### Calculated Young's modulus and formation energy of crystals that contain nitrogen

In the table I have put together the Young's modulus and formation energy of 17 crystals that contain nitrogen. I calculated every value myself in SevenNet 0.13.0 at the SevenNet-0 level.

```
crystal            Young's modulus (GPa)  formation energy (eV/atom)
Al2GaBSb3N (Amm2)                   44.1                     −0.0376
Sn3N4 (P6_3/m)                      78.0                      0.2395
Al5AsP2N2 (R3m)                     89.2                     −0.6049
InN (zinc blende)                  128.9                      0.0455
Ge2SnN4 (Cc)                       158.0                      0.0850
RbTaN2 (R-3m)                      159.2                     −0.7495
Nb4Cr4CN3 (Amm2)                   179.3                     −0.6880
Si3Ge2SnN8 (Pm)                    183.1                     −0.5201
ScAl2InN4 (P-42m)                  185.1                     −1.0570
B8AsP3N4 (R3m)                     216.5                     −0.2488
Ta6CN2 (P312)                      217.8                     −0.8257
Ti5Cr2N7 (C2/m)                    225.6                     −1.3838
Ti2Mo2CN (Imm2)                    252.5                     −0.7881
TiMo2CN2 (P-6m2)                   268.0                     −0.6393
HfNbN2 (P-3m1)                     277.4                     −1.3995
Hf4TiCN4 (R3m)                     284.9                     −1.6425
TaMoN2 (P-3m1)                     358.5                     −0.6776
```

The formation energy and the Young's modulus mostly move in opposite directions: when the formation energy is higher, the Young's modulus is usually lower. I noticed at least one case that does not fit. With −0.6393 eV/atom, the formation energy of TiMo2CN2 is higher than the −1.0570 eV/atom of ScAl2InN4, but the Young's modulus of TiMo2CN2 is higher, at 268.0 GPa against 185.1 GPa. I found the highest formation energy for Sn3N4, at 0.2395 eV/atom, while the lowest belongs to Hf4TiCN4, at −1.6425 eV/atom.